Computed volume per atom, density and formation energy for a set of crystals of space group C2

Here the volume per atom, density and formation energy of 13 crystals of space group C2 are shown. Each value was calculated in UPET, with PET-OMat-S+D3(BJ) as the method. Calculations of this kind do not show whether all of these crystals can be made. Some of them exist only on paper.

| crystal | volume per atom (Å³) | density (g/cm³) | formation energy (eV/atom) |
|---|---|---|---|
| TaNbP2 | 15.540 | 8.97 | -1.0353 |
| Hf3Si3N8 | 11.585 | 7.49 | -1.3575 |
| Hf3Si3As8 | 21.676 | 6.67 | -0.2122 |
| Zn2BeHgTe4 | 28.040 | 6.30 | -0.2637 |
| In5CuTe8 | 33.372 | 5.89 | -0.2550 |
| In5AgTe8 | 34.389 | 5.87 | -0.2568 |
| Al3GaBi2Sb2 | 30.594 | 5.51 | 0.0584 |
| ZnIn4CdSe8 | 27.607 | 5.45 | -0.5543 |
| Al3GaAg4Te4Se4 | 27.138 | 5.39 | -0.3740 |
| Hf3Si3P8 | 19.261 | 5.34 | -0.3587 |
| Al3GaIn2Sb6 | 30.893 | 4.98 | -0.0444 |
| Li6HS2I | 16.998 | 2.28 | -1.1287 |
| Li6HS2Cl | 15.983 | 1.48 | -1.2318 |

The density ranges from 1.48 g/cm³ for Li6HS2Cl to 8.97 g/cm³ for TaNbP2. The density does not follow the volume per atom in any clear way for the crystals listed here. In general, density is mean atomic mass over volume per atom. When u and Å³ are used, multiplication by 1.6605 gives the density in g/cm³.